### Table of distance to the site's neighbours and change in volume per atom for point defects in crystals that contain ruthenium

For 11 point defects in crystals that contain ruthenium, the table gives the distance to the site's neighbours and change in volume per atom as calculated with PET-OMat-S. The calculations were run in UPET.

| crystal | crystal structure | defect | mean distance to neighbours (Å) | change in volume (%) |
|---|---|---|---|---|
| CoRu6Mo3 | P3m1 | 11.1% Cr | 2.75 | -1.0 |
| CeRu2Si2 | I4/mmm | 10% Ni | 2.46 | -0.9 |
| RuGeS | Pmn2_1 | 12.5% Mn | 2.39 | -0.7 |
| Al4CuRu | P4/mmm | 6.25% Zn | 2.78 | -0.1 |
| Ru7B3 | P6_3mc | 8.33% C | 2.12 | -0.1 |
| ScRuP | P-62m | 16.7% S | 2.52 | 0.0 |
| Sr2HfRuO6 | C2/m | 8.33% N | 1.98 | 0.4 |
| VRu | CsCl type | Ti-doped, cell of 32 atoms | 2.60 | 0.5 |
| LaRu2Si2 | I4/mmm | 10% Sb | 2.58 | 2.4 |
| RuSe2 | Pa-3 | Ta-doped, cell of 24 atoms | 2.58 | 2.8 |
| SrRuO3 | Imma | 16.7% Cl | 2.39 | 11.8 |

The values in the table do not show any clear tendency linking the change in volume per atom with the distance to the site's neighbours. Of the crystals in the table, SrRuO3 with 16.7% Cl has the largest change in volume per atom, at 11.8 %, and CoRu6Mo3 with 11.1% Cr has the smallest, at -1.0 %.